Calculated extinction coefficient at 589 nm, extinction coefficient at 193 nm and median optical transition energy of crystals that contain sulfur

This table contains 19 crystals that contain sulfur. For each, the extinction coefficient at 589 nm, extinction coefficient at 193 nm and median optical transition energy were calculated with r2SCAN (shifted to the HSE06 gap) in VASP.

| crystal | extinction coefficient at 589 nm | extinction coefficient at 193 nm | median optical transition energy (eV) |
|---|---|---|---|
| AlCuS2 (P1) | 0.01 | 1.012 | 7.4 |
| LaSO (Cmce) | 0.00 | 1.047 | 8.2 |
| AlCuS2 (I-42d) | 0.00 | 1.068 | 7.9 |
| Ba3P2S8 (P-3m1) | 0.00 | 1.075 | 7.8 |
| Li2GaInS4 (I-42m) | 0.00 | 1.097 | 7.7 |
| Ba3AsPS8 (P3m1) | 0.00 | 1.163 | 7.5 |
| ZnCu2GeS4 (I-4) | 0.13 | 1.299 | 6.4 |
| GaInAg2S4 (I-42m) | 0.18 | 1.384 | 6.7 |
| CaAu2SiS4 (I222) | 0.00 | 1.415 | 6.6 |
| CuInS2 (P-4m2) | 0.26 | 1.479 | 6.0 |
| Cu2HgGeS4 (I-42m) | 0.39 | 1.498 | 5.2 |
| CaWS4 (I4_1/a) | 0.05 | 1.512 | 4.8 |
| Ca2Ag3AuSi2S8 (P2) | 0.01 | 1.591 | 6.5 |
| CaAg2SiS4 (I222) | 0.01 | 1.598 | 6.7 |
| Mg2Zn3TeS4 (R3m) | 0.01 | 1.849 | 7.0 |
| Zn3Cd2TeS4 (R3m) | 0.04 | 1.860 | 6.2 |
| CdS (rock salt) | 0.00 | 1.872 | 5.6 |
| Ga4InAg3S8 (P4/m) | 0.55 | 1.938 | 5.8 |
| In4Cu4Se7S (Imm2) | 0.51 | 1.980 | 4.9 |

- In the table, the extinction coefficient at 193 nm of In4Cu4Se7S (1.980) is the highest, and that of AlCuS2 (P1) (1.012) the lowest.
- Crystals with a higher median optical transition energy tend to have a lower extinction coefficient at 193 nm.
- Compared with ZnCu2GeS4, Mg2Zn3TeS4 has a higher median optical transition energy (7.0 eV against 6.4 eV) but an extinction coefficient at 193 nm that is higher (1.849 against 1.299). This pair runs against the tendency.
- A further exception concerns CaAg2SiS4 and CuInS2: CaAg2SiS4 has the higher median optical transition energy (6.7 eV against 6.0 eV), yet its extinction coefficient at 193 nm is higher (1.598 against 1.479).